# Point defects in crystals that contain thallium: change in volume per atom and maximum gap near the Fermi level

For 9 point defects in crystals that contain thallium, the change in volume per atom and maximum gap near the Fermi level were calculated with PBEsol in VASP 6.6.1. The results are listed in the table below.

| crystal | crystal structure | defect | change in volume (%) | max. gap near the Fermi level (eV) |
|---|---|---|---|---|
| NaCa2TlI6 | Amm2 | Cl-doped, cell of 30 atoms | -1.612 | 3.19 |
| VTl3S4 | I-43m | Se-doped, cell of 32 atoms | 0.603 | 1.75 |
| TlPbI3 | Cmcm | Al-doped, cell of 30 atoms | -2.510 | 1.24 |
| NbTl3Se2S2 | Fmm2 | 12.5% P, −2.4% biaxial strain in the (001) plane | -1.088 | 1.14 |
| ScTlS2 | P6_3/mmc | N-doped, cell of 32 atoms | -2.273 | 0.83 |
| VTl3Se4 | I-43m | 12.5% As | -2.867 | 0.77 |
| ScTlMo2O8 | P-3m1 | 12.5% P | 4.771 | 0.73 |
| YTlS2 | R-3m | 25% Sn | -0.247 | 0.51 |
| TlBiTeSe | R3m | As-doped, cell of 28 atoms | -3.122 | 0.27 |

Sorted by change in volume per atom, the crystals show no systematic order in maximum gap near the Fermi level. Of the crystals in the table, 3 contain selenium. Their mean change in volume per atom is -2.359 %, against -0.211 % for the remaining crystals. The change in volume per atom ranges from -3.122 % for As-doped TlBiTeSe to 4.771 % for ScTlMo2O8 with 12.5% P.